We calculated the maximum zone-centre phonon frequency without LO shift, mean nearest-neighbour distance and formation energy of 14 crystals that contain zinc. The method was MACE-MPA-0+D3(BJ), and the runs were done in MACE.

| crystal | max. phonon at Γ, no LO shift (cm⁻¹) | mean nearest-neighbour distance (Å) | formation energy (eV/atom) |
|---|---|---|---|
| ZnHgSnTe3 (Cm) | 175.86 | 2.75 | −0.1413 |
| Mg2ZnCl6 (C2/m) | 309.49 | 2.48 | −1.8248 |
| Mg3Zn2Pb3S8 (C2/m) | 330.19 | 2.58 | −0.9331 |
| ZnPb3O4 (P4mm) | 478.88 | 2.23 | −1.2294 |
| ZnSn3O4 (Amm2) | 494.55 | 2.11 | −1.3796 |
| ZnPb3O4 (I4mm) | 502.37 | 2.15 | −1.2338 |
| ZnSnO2 (Imma) | 529.87 | 2.07 | −1.3207 |
| MgZnCd2O4 (Cm) | 547.28 | 2.03 | −1.6391 |
| ZnSnO2 (P3m1) | 554.05 | 2.09 | −1.3075 |
| ScZnInO4 (R3m) | 584.58 | 2.04 | −2.3768 |
| Mg2ZnCdO4 (P3m1) | 595.29 | 2.00 | −2.0766 |
| ZrZnO3 (R3c) | 713.63 | 2.02 | −2.6975 |
| ZnGe2SnN4 (Cm) | 796.21 | 1.91 | −0.0167 |
| ZnGe3O7 (C2) | 845.90 | 1.79 | −1.7832 |

Now compare the maximum zone-centre phonon frequency without LO shift with the mean nearest-neighbour distance. Crystals whose maximum zone-centre phonon frequency without LO shift is higher mostly have a smaller mean nearest-neighbour distance. This is a tendency, not a strict rule. Not every pair follows this. For Mg3Zn2Pb3S8, the maximum zone-centre phonon frequency without LO shift is 330.19 cm⁻¹, above the 309.49 cm⁻¹ of Mg2ZnCl6. But the mean nearest-neighbour distance of Mg3Zn2Pb3S8 is 2.58 Å, which is larger than the 2.48 Å of Mg2ZnCl6. In the table, ZnHgSnTe3 has the largest mean nearest-neighbour distance. That value is 2.75 Å. At the other end sits ZnGe3O7, with 1.79 Å.